### Gap between filled and empty levels and maximum atomic spin moment of point defects in crystals that contain scandium

We list below the gap between filled and empty levels and maximum atomic spin moment of 10 point defects in crystals that contain scandium. None of these numbers is measured: all come from HSE06 calculations run in the unnamed code. Before these calculations, the structures were relaxed with a different method, PBEsol.

\begin{tabular}{lrrrr}
\hline
crystal & crystal structure & defect & gap between filled and empty levels (eV) & max. spin moment of an atom (μB) \\
\hline
ScAlIn3N5 & R3m & C-doped, cell of 30 atoms & 0.84 & 0.38 \\
ScGaN2 & R-3m & Ga vacancy, cell of 27 atoms & 0.00 & 0.34 \\
ScTaO4 & P2/c & C-doped, cell of 24 atoms & 2.31 & 1.07 \\
ScAl2N3 & P6\_3mc & Si-doped, cell of 36 atoms & 0.00 & 0.13 \\
Sc2GaInO6 & R3 & Sc vacancy (site 1 of 2), cell of 39 atoms & 1.56 & 0.58 \\
ScAlIn2O6 & R3 & Zn-doped, cell of 40 atoms & 0.00 & 0.15 \\
Sc2GaInN4 & P2\_1/m & Cd-doped, cell of 32 atoms & 0.00 & 0.22 \\
LuScSi2O7 & C2 & Si vacancy, cell of 32 atoms & 2.67 & 0.90 \\
MgScGaSnN4 & Pm & Si-doped, +3.6\% biaxial strain in the (100) plane, cell of 32 atoms & 1.01 & 0.23 \\
ScGaIn2O6 & R3 & Cd-doped, cell of 40 atoms & 0.00 & 0.13 \\
\hline
\end{tabular}

If we compare two crystals, the one with the larger gap between filled and empty levels will in most cases also have the larger maximum atomic spin moment. One exception: the Si vacancy in LuScSi2O7 has a larger gap between filled and empty levels than C-doped ScTaO4 (2.67 eV against 2.31 eV), while its maximum atomic spin moment is smaller (0.90 μB against 1.07 μB). The mean gap between filled and empty levels is 1.31 eV for the 5 crystals that contain oxygen and 0.37 eV for all the others.